Listed below are mean nearest-neighbour distance and minimum optical phonon frequency for 9 crystals that contain selenium. None of the values is measured, since all come from AM05 calculations in SIESTA.

| crystal | structure | mean nearest-neighbour distance (Å) | min. optical phonon at Γ (cm⁻¹) |
|---|---|---|---|
| RuSe2 | Pa-3 | 2.474 | 135 |
| ZnCdSe2 | P-4m2 | 2.524 | 46 |
| Hg4Se3S | P3m1 | 2.636 | 19 |
| Sc2GaInSe6 | P-3m1 | 2.645 | 30 |
| Ge2SeS | R-3m | 2.734 | −81 |
| Hg2TeSe | P3m1 | 2.739 | 17 |
| MgPbSeS | R3m | 2.783 | 75 |
| CdSnPb2Se4 | R3m | 2.970 | 44 |
| TlBiTeSe | C2/m | 3.090 | 37 |

Across the table, the minimum optical phonon frequency is highest for RuSe2 and lowest for Ge2SeS. The two values are 135 cm⁻¹ and −81 cm⁻¹. Within this table, the minimum optical phonon frequency and the mean nearest-neighbour distance show no evident correlation. A structure with an imaginary phonon frequency is not stable in its present form. In the table, such frequencies appear as negative values.